The distance to the site's neighbours and density of states near the Fermi level given here for 9 point defects in crystals that contain boron were calculated, with LDA as the method and VASP 6.6.1 as the code.

```
crystal   crystal structure                      defect  mean distance to neighbours (Å)  DOS within 0.4 eV of the Fermi level (states/eV per atom)
Nb3B2                P4/mbm   P-doped, cell of 30 atoms                            2.031                                                       0.30
Fe5SiB2              I4/mcm                      10% Mn                            2.161                                                       1.11
W2B                  I4/mcm  Ga-doped, cell of 24 atoms                            2.461                                                       0.56
ThTiB4                 Cmmm                     12.5% C                            1.800                                                       0.27
WB2                P6_3/mmc                    12.5% Ga                            2.101                                                       0.37
TaB2                 P6/mmm                      25% Nb                            2.415                                                       0.31
Al5BP2N4               P3m1  As-doped, cell of 48 atoms                            2.062                                                       0.11
Ru2B3              P6_3/mmc                     5.56% C                            1.790                                                       0.25
Re2B                 I4/mcm  Fe-doped, cell of 24 atoms                            2.625                                                       0.53
```

At the top of the range in density of states near the Fermi level sits Fe5SiB2 with 10% Mn with 1.11 states/eV per atom, and at the bottom As-doped Al5BP2N4 with 0.11 states/eV per atom. The density of states near the Fermi level and the distance to the site's neighbours broadly follow each other in this table: where one is higher, the other is mostly larger. Against the tendency, the distance to the site's neighbours of Fe5SiB2 with 10% Mn is smaller than that of Fe-doped Re2B (2.161 Å against 2.625 Å), even though Fe5SiB2 with 10% Mn has the higher density of states near the Fermi level (1.11 states/eV per atom against 0.53 states/eV per atom).